Calculated maximum atomic spin moment and formation energy of crystals of space group P6_3mc that contain oxygen

Calculations with PBE+U, performed in VASP, provide the maximum atomic spin moment and formation energy of the 12 crystals of space group P6_3mc that contain oxygen gathered in the following table.

```
crystal     max. spin moment of an atom (μB)  formation energy (eV/atom)
NiHg3O4                                 1.92                       −0.56
Na3Tl3CoO4                              2.59                       −0.99
Na3FeAg3O4                              4.06                       −1.06
Cs6NiO4                                 1.78                       −1.14
Rb3K3NiO4                               1.77                       −1.22
RbMnSe2O6                               4.18                       −1.62
MgCr3CdO8                               2.27                       −2.10
Mn2Cr3O8                                4.47                       −2.11
Sr3MnIr2O9                              4.23                       −2.14
YCr3HgO8                                2.62                       −2.22
Ba3Fe2TeO9                              4.20                       −2.40
Mn3HgOF6                                4.67                       −2.41
```

A higher formation energy generally goes along with a smaller maximum atomic spin moment in this set. An example of an exception is provided by Na3Tl3CoO4 and Rb3K3NiO4. The formation energy is higher for Na3Tl3CoO4 (−0.99 eV/atom) than for Rb3K3NiO4 (−1.22 eV/atom), but the maximum atomic spin moment is larger for Na3Tl3CoO4, at 2.59 μB against 1.77 μB.